**On the electronic permittivity and maximum zone-centre phonon frequency without LO shift of crystals that contain tantalum**

Set out below are the electronic permittivity and maximum zone-centre phonon frequency without LO shift of 11 crystals that contain tantalum. Every value was calculated with Quantum ESPRESSO 7.5, using PBEsol.

| crystal | electronic relative permittivity | max. phonon at Γ, no LO shift (cm⁻¹) |
|---|---|---|
| LiTaO3 (cubic perovskite) | 5.222 | 615.7 |
| NaTaO3 (Pnma) | 5.271 | 939.7 |
| KNaTa2O6 (Amm2) | 5.335 | 876.5 |
| Ta2O5 (Pbam) | 3.983 | 1016.9 |
| Sr2TaInO6 (I4/m) | 4.490 | 817.1 |
| MgTa2O6 (P4_2/mnm) | 5.139 | 879.0 |
| TaAgO3 (R-3c) | 6.815 | 904.4 |
| TaNbO5 (Pmc2_1) | 4.216 | 1012.4 |
| Sr2TaGaO6 (I4/m) | 4.545 | 839.7 |
| Na3TaS4 (P-43m) | 2.322 | 430.0 |
| TaSbO5 (Pm) | 4.692 | 879.4 |

- No evident connection between the electronic permittivity and the maximum zone-centre phonon frequency without LO shift emerges from these values.
- The maximum zone-centre phonon frequency without LO shift is highest for Ta2O5, with 1016.9 cm⁻¹, and lowest for Na3TaS4, with 430.0 cm⁻¹.
- LiTaO3 and NaTaO3 have almost the same electronic permittivity (5.222 and 5.271), but clearly different maximum zone-centre phonon frequencies without LO shift: 615.7 cm⁻¹ and 939.7 cm⁻¹.

Not all of these crystals need be obtainable in practice, and calculations of this sort cannot settle the matter. Some exist only on paper.